The mean nearest-neighbour distance, formation energy and elastic constant C12 of crystals of space group P4/mmm that contain selenium

Calculations with PET-OMat-S, run in UPET, supply the mean nearest-neighbour distance, formation energy and elastic constant C12 of the 10 crystals of space group P4/mmm that contain selenium in the table. The mean atomic mass does not come from the calculations but follows directly from the formula.

```
crystal,mean nearest-neighbour distance (Å),mean atomic mass (u),formation energy (eV/atom),C12 (GPa)
K3BaSe2Cl,3.23,64.0,-1.552,7.62
K3BaSe2Br,3.29,70.4,-1.478,9.62
Mg4As2Se,2.69,46.6,-0.504,16.74
Ba2TaAlSe6,2.74,95.6,-1.156,33.56
Hg4TeSe2S,2.77,140.0,0.001,35.73
Hg4Te2SeS,2.95,146.1,0.040,35.84
CdPbSe2,3.00,119.4,-0.475,45.86
Sn2Pb2TeSe2S,3.01,121.2,-0.427,48.64
ZnSnSeS,2.78,73.8,-0.363,48.74
GeSnTeSe,3.00,99.5,-0.179,51.25
```

The elastic constant C12 and the formation energy mostly rise together in this table. Compare Sn2Pb2TeSe2S with Hg4TeSe2S: the elastic constant C12 of Sn2Pb2TeSe2S, 48.64 GPa, exceeds that of Hg4TeSe2S, 35.73 GPa, yet the formation energy of Sn2Pb2TeSe2S, -0.427 eV/atom, is lower than the 0.001 eV/atom of Hg4TeSe2S. Of all entries, GeSnTeSe shows the highest elastic constant C12 (51.25 GPa), while K3BaSe2Cl shows the lowest (7.62 GPa). The calculations say nothing about whether each of these crystals can be made, and some remain purely on paper.